The table below lists the volume per atom, band gap and formation energy of 12 crystals that contain hafnium, calculated with r2SCAN+D3(BJ) in VASP 6.6.1.

| crystal | volume per atom (Å³) | band gap (eV) | formation energy (eV/atom) |
|---|---|---|---|
| Hf2CS2 (I4/mmm) | 20.299 | 0.000 | -1.085 |
| ZrHf2TiBr4N4 (Fmm2) | 20.404 | 1.761 | -1.972 |
| HfPtS4 (P-3m1) | 20.489 | 0.955 | -1.196 |
| ZrHf2S6 (P-3m1) | 22.347 | 1.205 | -1.885 |
| ZrHfS4 (P1) | 22.434 | 1.233 | -1.880 |
| HfPtSe4 (P2/m) | 23.355 | 0.365 | -0.917 |
| HfSeS (P2/m) | 23.731 | 0.878 | -1.727 |
| HfTaTe2S2 (P2/m) | 24.646 | 0.000 | -1.104 |
| ZrHfSe4 (P2/m) | 25.295 | 0.671 | -1.572 |
| Hf2TeSeS2 (P2/m) | 25.617 | 0.000 | -1.560 |
| Hf2SnTe2Se4 (P3m1) | 27.195 | 0.000 | -0.987 |
| Hf2Te3Se (Cm) | 29.497 | 0.000 | -1.124 |

For the 4 entries that contain zirconium, the mean band gap comes to 1.218 eV. For all other entries it is 0.275 eV. There is a broad tendency for a higher formation energy to go with a smaller band gap. HfPtSe4 and HfTaTe2S2 go against this tendency. HfPtSe4 has the higher formation energy (-0.917 eV/atom against -1.104 eV/atom), yet its band gap is larger (0.365 eV against 0.000 eV). These results say nothing about whether every crystal listed can actually be made. Some are known only as calculated structures.